### Maximum shift of a host atom and defect formation energy in a set of point defects in crystals that contain calcium

This table gathers calculated maximum shift of a host atom and defect formation energy for 13 point defects in crystals that contain calcium. The calculations were done in MACE 0.3.16 with MACE-MPA-0+D3(BJ).

| crystal | crystal structure | defect | max. shift of a host atom (Å) | defect formation energy (eV) |
|---|---|---|---|---|
| CaCdO2 | P4/mmm | O vacancy (next to 4 Ca and 2 Cd), cell of 31 atoms | 0.096 | 5.22 |
| CaF2 | I4/mmm | F interstitial, +1.5% biaxial strain in the (001) plane, cell of 25 atoms | 0.128 | 5.47 |
| BaCa2PbO | P4/mmm | Ba vacancy, cell of 29 atoms | 0.279 | 2.02 |
| CaS | I4/mmm | S vacancy, −1.5% biaxial strain in the (001) plane, cell of 31 atoms | 0.068 | 0.32 |
| CaCl2 | fluorite | Ca vacancy, cell of 23 atoms | 0.052 | 0.81 |
| Ca6SbAsN2 | Fm-3m | O interstitial, cell of 31 atoms | 0.354 | -3.06 |
| SrCaTeS | R3m | Sr-on-Ca antisite, cell of 28 atoms | 0.072 | 0.00 |
| K2CaC2O6 | R-3m | O vacancy, cell of 32 atoms | 0.361 | 5.38 |
| CaTiSiO5 | C2/c | Ti-on-Si antisite, cell of 32 atoms | 0.179 | 0.05 |
| SrCaSi | Pnma | Si vacancy, cell of 23 atoms | 0.169 | 2.44 |
| Ca4BiPO | I4mm | P interstitial, cell of 36 atoms | 1.098 | 0.06 |
| CaRu2O6 | P-31m | Ca-on-Ru antisite, cell of 27 atoms | 0.310 | -3.33 |
| CaZn5O6 | P3m1 | Zn vacancy (site 4 of 5), cell of 35 atoms | 0.443 | 4.51 |

- For these crystals, the maximum shift of a host atom and the defect formation energy seem to vary independently of each other.
- The O interstitial in Ca6SbAsN2 (0.354 Å) and the O vacancy in K2CaC2O6 (0.361 Å) match closely in maximum shift of a host atom. In defect formation energy they are clearly apart, with -3.06 eV and 5.38 eV.
- The F interstitial in CaF2 has the highest defect formation energy here, 5.47 eV, while the Ca-on-Ru antisite in CaRu2O6 has the lowest defect formation energy, -3.33 eV.

All defects are neutral, and their energies refer to atoms exchanged with the pure elements.